This page collects calculated work function, density of states near the Fermi level and net spin moment per atom for 8 films with (10-10) faces. The calculations used PBEsol as implemented in GPAW 26.7.0.

| crystal | crystal structure | film | work function (eV) | DOS within 0.2 eV of the Fermi level (states/eV per atom) | net moment per atom (μB) |
|---|---|---|---|---|---|
| CoRh(10-10) | R-3m | 4.5 Å | 4.856 | 1.554 | 1.24 |
| CrPdSb2(10-10) | P-3m1 | 14.1 Å | 4.761 | 0.574 | 0.75 |
| NiPd(10-10) | R-3m | 3.8 Å | 4.988 | 1.746 | 0.57 |
| CrFeTe2(10-10) | P-3m1 | 6.9 Å | 4.585 | 0.987 | 1.30 |
| FeNi(10-10) | R-3m | 5.0 Å | 4.691 | 1.078 | 1.78 |
| MnCrTe2(10-10) | P-3m1 | 10.6 Å | 4.588 | 0.576 | 1.84 |
| CoPd(10-10) | – | 9 Å, Co at the surface | 5.044 | 1.573 | 1.13 |
| Co2Rh(10-10) | P-3m1 | 4.5 Å | 4.746 | 1.447 | 1.29 |

There is a general tendency for the net spin moment per atom to be smaller in crystals where the work function is larger. The tendency does not hold for CoRh(10-10) and CrPdSb2(10-10). With a work function of 4.856 eV against 4.761 eV, CoRh(10-10) still has a net spin moment per atom of 1.24 μB, which is larger than the 0.75 μB of CrPdSb2(10-10). CrFeTe2(10-10) and MnCrTe2(10-10) are almost equal in work function, 4.585 eV and 4.588 eV, while the net spin moment per atom is 1.30 μB for CrFeTe2(10-10) and 1.84 μB for MnCrTe2(10-10). MnCrTe2(10-10) has the largest net spin moment per atom, at 1.84 μB. NiPd(10-10) has the smallest, at 0.57 μB. The mean net spin moment per atom is 0.82 μB for the 3 crystals that contain palladium and 1.49 μB for all others.